Computed values of the change in volume per atom and maximum gap near the Fermi level are given for 9 tellurium-doped crystals. We used r2SCAN within the unnamed code.

```
crystal,crystal structure,defect,change in volume (%),max. gap near the Fermi level (eV)
Mg2Si2AsP3,C2,"Te-doped, cell of 64 atoms",0.6,1.516
GeO2,P3_121,"Te-doped, cell of 27 atoms",5.3,3.631
Al2In2SbAs3,Pmm2,"Te-doped, cell of 32 atoms",2.3,0.558
TaNbP2,Pc,"Te-doped, cell of 32 atoms",2.1,0.204
Tl3SbS3,R3m,"Te-doped, cell of 28 atoms",2.7,1.554
Ga2AsP,P-4m2,"Te-doped, cell of 32 atoms",2.4,1.322
RuP3,P-1,"Te-doped, cell of 48 atoms",1.9,1.072
BiFeO3,R3c,"Te-doped, cell of 30 atoms",1.6,1.599
Mg2C,antifluorite,"Te-doped, cell of 48 atoms",4.1,0.690
```

Te-doped GeO2 has the largest change in volume per atom in the table, at 5.3 %. Te-doped Mg2Si2AsP3 has the smallest, at 0.6 %. The table gives no clear link between the maximum gap near the Fermi level and the change in volume per atom. The mean change in volume per atom is 1.8 % over the 4 crystals that contain phosphorus. It is 3.2 % over the remaining crystals.